## Computed degree of spin polarisation near the Fermi level and density for a set of crystals that contain oxygen

The following table contains the calculated degree of spin polarisation near the Fermi level and density for 6 crystals that contain oxygen. All values were obtained with PBE in the unnamed code.

| crystal | structure | degree of spin polarisation (%) | density (g/cm³) |
|---|---|---|---|
| LaTiAl2O6 | R32 | 100.0 | 5.348 |
| LaY2TiO6 | P3m1 | 100.0 | 5.663 |
| GaInCuO4 | R3m | 88.7 | 6.156 |
| NaLaRu2O6 | Fm-3m | 4.8 | 6.330 |
| Ba2VSbO6 | P4/mmm | 80.4 | 6.536 |
| LaCoO3 | R-3c | 69.8 | 7.153 |

The density ranged from 5.348 g/cm³ for LaTiAl2O6 to 7.153 g/cm³ for LaCoO3. In most cases, a higher density was accompanied by a lower degree of spin polarisation near the Fermi level. Compared with NaLaRu2O6, Ba2VSbO6 had a higher density (6.536 g/cm³ against 6.330 g/cm³) but a higher degree of spin polarisation near the Fermi level (80.4 % against 4.8 %), contrary to the trend.

The densities from PBE are typically slightly low, because the volumes it gives are slightly larger than measured.